Listed in this table are 10 films that contain oxygen, together with their minimum direct gap, ionisation energy and electron affinity. All values were calculated with r2SCAN+rVV10 using the unnamed plane-wave code.

```
crystal,crystal structure,film,minimum direct gap (eV),ionisation energy (eV),electron affinity (eV)
Ba3Lu2O6(101),I4/mmm,4.2 Å,3.03,4.230,1.3
BeO(101),P4_2/mnm,11.6 Å,6.17,7.511,1.3
YVO4(101),I4_1/a,4.6 Å,3.99,7.258,3.4
MgZn3O4(11-20),P3m1,4.9 Å,2.27,5.919,3.7
Bi2SO2(100),Pnnm,5.7 Å,1.72,5.412,4.0
InHO2(100),Pmn2_1,16.7 Å,2.29,6.651,4.4
TiO2(001),I4_1/amd,16.7 Å,2.13,6.468,4.7
CdO(001),rock salt,14.1 Å,1.65,5.001,4.8
NbVO5(010),Cm,9.2 Å,2.19,6.994,4.9
MgNiO3(0001),R-3,9.0 Å,1.81,8.096,6.3
```

The electron affinity generally decreases as the minimum direct gap increases. Where the minimum direct gap is larger, the electron affinity is for the most part smaller. Compare NbVO5(010) and Bi2SO2(100): the minimum direct gap is larger for NbVO5(010) (2.19 eV against 1.72 eV), whereas the electron affinity of NbVO5(010) is larger (4.9 eV against 4.0 eV). This does not follow the tendency.